### The maximum atomic spin moment and degree of spin polarisation near the Fermi level of crystals that contain tungsten

What follows is a table of maximum atomic spin moment and degree of spin polarisation near the Fermi level for 12 crystals that contain tungsten, all of it calculated with PBEsol in Quantum ESPRESSO.

| crystal | structure | max. spin moment of an atom (μB) | degree of spin polarisation (%) |
|---|---|---|---|
| Sr2CoWO6 | Fm-3m | 2.55 | 99.7 |
| VWO5 | Amm2 | 0.55 | 65.7 |
| Co7W | Fm-3m | 2.02 | 63.5 |
| FeWMoB2 | Cmmm | 1.58 | 34.8 |
| CrWN2 | R-3m | 2.25 | 33.4 |
| CrW2CN2 | Imm2 | 2.00 | 32.5 |
| TiCo4W | F-43m | 0.42 | 15.3 |
| Co3Rh3W2 | Amm2 | 0.65 | 9.3 |
| TaCoW2 | F-43m | 1.32 | 5.4 |
| Co6WMo | P4/mmm | 0.21 | 3.6 |
| VW3N4 | P3m1 | 0.11 | 2.0 |
| CoNiW2 | P4/mmm | 0.27 | 0.0 |

The degree of spin polarisation near the Fermi level and the maximum atomic spin moment largely move in step: the higher the one, the larger the other, as a rule. The rule does not hold for VWO5 compared with CrW2CN2. Its degree of spin polarisation near the Fermi level is higher (65.7 % versus 32.5 %), but its maximum atomic spin moment is smaller (0.55 μB versus 2.00 μB). A second exception involves TiCo4W and TaCoW2: TiCo4W has the higher degree of spin polarisation near the Fermi level (15.3 % against 5.4 %), yet its maximum atomic spin moment of 0.42 μB is smaller than the 1.32 μB of TaCoW2.